Band gap, minimum optical phonon frequency and mean nearest-neighbour distance of crystals that contain arsenic: calculated values

We consider 13 crystals that contain arsenic. For each of them, band gap, minimum optical phonon frequency and mean nearest-neighbour distance were calculated with r2SCAN, using VASP.

| crystal | structure | band gap (eV) | min. optical phonon at Γ (cm⁻¹) | mean nearest-neighbour distance (Å) |
|---|---|---|---|---|
| KMgAs | P4/nmm | 1.8 | 102.5 | 2.9622 |
| Al2SbAs | P4/mmm | 0.0 | -68.1 | 2.7519 |
| Al4SbAsP2 | Pmm2 | 0.8 | 76.5 | 2.4362 |
| BiAs | R3m | 0.0 | 118.8 | 2.8168 |
| SrPd2As2 | I4/mmm | 0.0 | 31.2 | 2.7158 |
| SbAs | R3m | 0.0 | 142.0 | 2.7289 |
| SrIn2As2 | P6_3/mmc | 0.0 | 32.5 | 2.8097 |
| GaIn3SbAs3 | Pmm2 | 0.0 | 44.4 | 2.6190 |
| GaIn2As3 | Imm2 | 0.2 | 56.0 | 2.5203 |
| In4Sb2AsP | I-4 | 0.2 | 48.5 | 2.6517 |
| Ta6As5P | P-62m | 0.0 | 113.6 | 2.5835 |
| GaIn2SbAs2 | Imm2 | 0.2 | 55.7 | 2.5565 |
| WAs2 | C2/m | 0.0 | 120.1 | 2.5443 |

We look for a trend between the mean nearest-neighbour distance and the minimum optical phonon frequency. This table shows none. For SrPd2As2 and SbAs, the mean nearest-neighbour distance is almost the same, at 2.7158 Å and 2.7289 Å. The minimum optical phonon frequency is clearly different. It is 31.2 cm⁻¹ for SrPd2As2 and 142.0 cm⁻¹ for SbAs. The minimum optical phonon frequency ranges from -68.1 cm⁻¹ for Al2SbAs to 142.0 cm⁻¹ for SbAs. So SbAs has the highest value, and Al2SbAs has the lowest. Look at the signs of the phonon frequencies in the table. A negative value marks an imaginary frequency. Such a frequency tells us that this form of the structure is not stable. The calculations describe the crystals, but not whether they can be made. Some of these crystals have never existed outside of calculations.